Results: effective hole mass, density, mean nearest-neighbour distance and band gap of crystals that contain magnesium

Listed below are 9 crystals that contain magnesium and their effective hole mass, density, mean nearest-neighbour distance and band gap, each computed in GPAW with SCAN.

| crystal | structure | hole mass (mₑ) | density (g/cm³) | mean nearest-neighbour distance (Å) | band gap (eV) |
|---|---|---|---|---|---|
| MgO | wurtzite | 1.1 | 2.85 | 1.968 | 4.20 |
| MgS | rock salt | 0.5 | 2.67 | 2.599 | 3.49 |
| Mg3TeSe2 | I-4m2 | 0.8 | 3.48 | 2.619 | 2.64 |
| MgSe | rock salt | 0.4 | 4.20 | 2.734 | 2.47 |
| MgPb2SeS2 | I4/mmm | 0.4 | 6.52 | 2.708 | 1.31 |
| MgZrInIr | F-43m | 0.5 | 9.99 | 2.836 | 0.87 |
| MgZrTlIr | F-43m | 0.5 | 11.95 | 2.849 | 0.86 |
| MgSn2SeS2 | I4/mmm | 0.2 | 4.72 | 2.667 | 0.70 |
| Mg2CdAs2 | P-3m1 | 0.4 | 4.71 | 2.687 | 0.59 |

The band gaps range from 0.59 eV for Mg2CdAs2 to 4.20 eV for MgO. When the crystals are compared in pairs, the one with the larger band gap usually has the lower density. A counterexample is MgZrInIr, whose band gap (0.87 eV) is larger than that of Mg2CdAs2 (0.59 eV) but whose density (9.99 g/cm³) is higher than the value for Mg2CdAs2 (4.71 g/cm³).